## Point defects in crystals that contain oxygen: gap between filled and empty levels and maximum atomic spin moment

This table gathers calculated gap between filled and empty levels and maximum atomic spin moment for 7 point defects in crystals that contain oxygen. The calculations were done in the unnamed plane-wave code with HSE03. All structures used here had first been relaxed with PBEsol.

| crystal | crystal structure | defect | gap between filled and empty levels (eV) | max. spin moment of an atom (μB) |
|---|---|---|---|---|
| Ba2ZrTiO6 | P4mm | N-doped, cell of 40 atoms | 0.000 | 0.6 |
| ZnO | wurtzite | 12.5% N | 0.000 | 0.5 |
| ScAl3O6 | R3 | Al vacancy (site 3 of 3), cell of 39 atoms | 0.107 | 0.5 |
| AlGaCu2O4 | C2/m | Cu vacancy, +2.4% biaxial strain in the (10-10) plane, cell of 31 atoms | 0.000 | 0.3 |
| TiO2 | Imma | 5% N, +3% biaxial strain in the (100) plane | 1.994 | 0.6 |
| LiAlO2 | P4_12_12 | Li vacancy, cell of 31 atoms | 0.033 | 0.2 |
| AlPO4 | I-4 | Al-on-P antisite, −1% biaxial strain in the (001) plane, cell of 30 atoms | 1.681 | 0.4 |

Knowing the maximum atomic spin moment of a crystal here tells us little about its gap between filled and empty levels.